# Crystals that contain oxygen: maximum zone-centre phonon frequency without LO shift, formation energy, minimum direct gap and density

The numbers in this table are calculated, not measured: maximum zone-centre phonon frequency without LO shift, formation energy, minimum direct gap and density for 15 crystals that contain oxygen, from PBEsol runs in the unnamed plane-wave code.

| crystal | max. phonon at Γ, no LO shift (cm⁻¹) | formation energy (eV/atom) | minimum direct gap (eV) | density (g/cm³) |
|---|---|---|---|---|
| VTlO3 (Pbcm) | 957.9 | −1.94 | 2.788 | 6.18 |
| NaInRe2O8 (I-4) | 948.7 | −1.65 | 2.002 | 5.64 |
| ScGaAs2O8 (P-4) | 935.3 | −1.86 | 4.084 | 2.93 |
| HfSi3O8 (C222) | 925.7 | −2.78 | 4.759 | 5.46 |
| SiSn3O8 (C2) | 855.8 | −1.85 | 2.061 | 5.52 |
| HfZn4SiO8 (I-4) | 841.7 | −2.10 | 2.502 | 5.72 |
| ZrTi2Pb3O9 (Pm) | 809.1 | −2.42 | 2.247 | 7.99 |
| KLaHf2O6 (I-42m) | 798.4 | −3.29 | 4.108 | 7.78 |
| ScNbPb2O6 (Amm2) | 730.5 | −2.35 | 2.679 | 7.85 |
| Cd2SiGeO6 (R3) | 716.3 | −1.80 | 2.172 | 6.46 |
| NaLiAl2O4 (C2/m) | 687.5 | −2.67 | 5.592 | 3.47 |
| CdSnO3 (R3c) | 676.2 | −1.48 | 0.763 | 7.46 |
| Cu3AgO2 (R-3m) | 624.5 | −0.33 | 0.807 | 6.65 |
| Li2ScInO4 (I-4m2) | 574.6 | −2.40 | 3.365 | 4.71 |
| HfSeO (half-Heusler) | 252.4 | −1.45 | 0.939 | 8.87 |

Roughly speaking, formation energy runs against minimum direct gap: a larger minimum direct gap mostly goes with a lower formation energy. ScGaAs2O8 and ZrTi2Pb3O9 don't fit this. The minimum direct gap of ScGaAs2O8 is larger (4.084 eV vs. 2.247 eV), but its formation energy of −1.86 eV/atom is higher than the −2.42 eV/atom of ZrTi2Pb3O9.